## Films with (111) faces: work function, mean nearest-neighbour distance and density of states near the Fermi level

I calculated the work function, mean nearest-neighbour distance and density of states near the Fermi level for 10 films with (111) faces with PBEsol, using GPAW, and list the results below.

| crystal | crystal structure | film | work function (eV) | mean nearest-neighbour distance (Å) | DOS within 0.2 eV of the Fermi level (states/eV per atom) |
|---|---|---|---|---|---|
| Pd(111) | – | 13 Å, Pd at the surface | 5.4 | 2.7377 | 2.19 |
| Au(111) | fcc | 16.5 Å | 5.2 | 2.9005 | 0.30 |
| CoCu2(111) | fluorite | 9.4 Å | 5.0 | 2.3210 | 1.62 |
| Ag(111) | fcc | 18.7 Å | 4.5 | 2.8519 | 0.28 |
| W(111) | bcc | 14.6 Å | 4.3 | 2.6297 | 0.43 |
| In2Au(111) | – | 11 Å, In at the surface | 4.2 | 2.8251 | 0.43 |
| Mo(111) | bcc | 5.4 Å | 4.1 | 2.5101 | 1.27 |
| LiCd(111) | Fd-3m | 15.3 Å | 3.9 | 2.8200 | 0.46 |
| Nb(111) | bcc | 4.8 Å | 3.8 | 2.5599 | 0.91 |
| MgScPd2(111) | – | 8 Å, Pd at the surface | 3.6 | 2.7336 | 0.82 |

I find the largest value of density of states near the Fermi level for Pd(111), 2.19 states/eV per atom, and the smallest for Ag(111), 0.28 states/eV per atom. As a rule, a larger mean nearest-neighbour distance goes with a lower density of states near the Fermi level here, with some exceptions. Pd(111) and Nb(111) go against this: Pd(111) has the larger mean nearest-neighbour distance of the two (2.7377 Å against 2.5599 Å), yet its density of states near the Fermi level is higher (2.19 states/eV per atom against 0.91 states/eV per atom). Pd(111) and MgScPd2(111) have nearly the same mean nearest-neighbour distance (2.7377 Å and 2.7336 Å) but clearly different density of states near the Fermi level (2.19 states/eV per atom and 0.82 states/eV per atom).